Table of distance to the site's neighbours, substitution energy and change in volume per atom for tin-doped crystals

Listed here are 6 tin-doped crystals together with their distance to the site's neighbours, substitution energy and change in volume per atom, which were obtained from PBEsol calculations in CP2K 2026.2.

| crystal | crystal structure | defect | mean distance to neighbours (Å) | substitution energy (eV) | change in volume (%) |
|---|---|---|---|---|---|
| Ba2SiO4 | Pnma | Sn-doped, cell of 28 atoms | 1.964 | 6.2 | 5.314 |
| TiPdGe | P-62m | Sn-doped, cell of 27 atoms | 2.712 | 1.1 | 2.255 |
| Pt3SiGe | Cmcm | Sn-doped, cell of 30 atoms | 2.702 | 0.5 | 1.276 |
| PtSb2 | Pa-3 | Sn-doped, cell of 24 atoms | 2.758 | 0.2 | 0.115 |
| AlNi2AuSb2 | R3m | Sn-doped, cell of 24 atoms | 2.574 | 0.0 | −0.103 |
| Pb2SeS | P4/mmm | Sn-doped, cell of 32 atoms | 2.997 | 0.2 | −0.311 |

There is a general tendency for the change in volume per atom to be larger where the substitution energy is higher. An exception is Sn-doped Pb2SeS: its substitution energy (0.2 eV) is higher than that of Sn-doped AlNi2AuSb2 (0.0 eV), yet its change in volume per atom, −0.311 %, is smaller than that of Sn-doped AlNi2AuSb2 (−0.103 %). The lowest substitution energy is found for Sn-doped AlNi2AuSb2 (0.0 eV), the highest substitution energy for Sn-doped Ba2SiO4 (6.2 eV).